### Calculated density of states near the Fermi level and Fermi velocity for crystals of three elements

For 11 crystals of three elements, I calculated the density of states near the Fermi level and Fermi velocity with rev-vdW-DF2 in CP2K, and the results are in the table below. For the geometries, I used structures relaxed with PBEsol. The mean atomic mass in the table is not a calculated result. It follows directly from the formula.

| crystal | structure | mean atomic mass (u) | DOS within 0.2 eV of the Fermi level (states/eV per atom) | mean Fermi velocity (×10⁵ m/s) |
|---|---|---|---|---|
| Sc2CuSn | F-43m | 68.0 | 1.90 | 1.5 |
| TiInAg2 | Heusler | 94.6 | 0.58 | 3.8 |
| TiInAu2 | Heusler | 139.2 | 0.55 | 4.1 |
| TiInCu2 | Heusler | 72.4 | 0.48 | 4.4 |
| PdPtW | Imm2 | 161.8 | 0.56 | 5.2 |
| TiTaC2 | R-3m | 63.2 | 0.29 | 6.8 |
| HfTaC2 | R-3m | 95.9 | 0.27 | 7.6 |
| AgAu2Sn | P-6m2 | 155.1 | 0.50 | 7.6 |
| Li2CdAg | F-43m | 58.5 | 0.35 | 9.6 |
| LiAuSn2 | P-3m1 | 110.3 | 0.35 | 10.0 |
| Li2CuSn | F-43m | 49.0 | 0.25 | 10.2 |

Looking at density of states near the Fermi level, Sc2CuSn comes out highest at 1.90 states/eV per atom and Li2CuSn lowest at 0.25 states/eV per atom. Where the Fermi velocity is higher, the density of states near the Fermi level tends to be lower. Compare LiAuSn2 with HfTaC2. The Fermi velocity of LiAuSn2 is higher (10.0 ×10⁵ m/s against 7.6 ×10⁵ m/s), and still its density of states near the Fermi level of 0.35 states/eV per atom is higher than that of HfTaC2, which is 0.27 states/eV per atom. The series TiInCu2 0.48 states/eV per atom, TiInAg2 0.58 states/eV per atom, TiInAu2 0.55 states/eV per atom replaces one element by the next one down its group, and the density of states near the Fermi level goes up at some steps and down at others.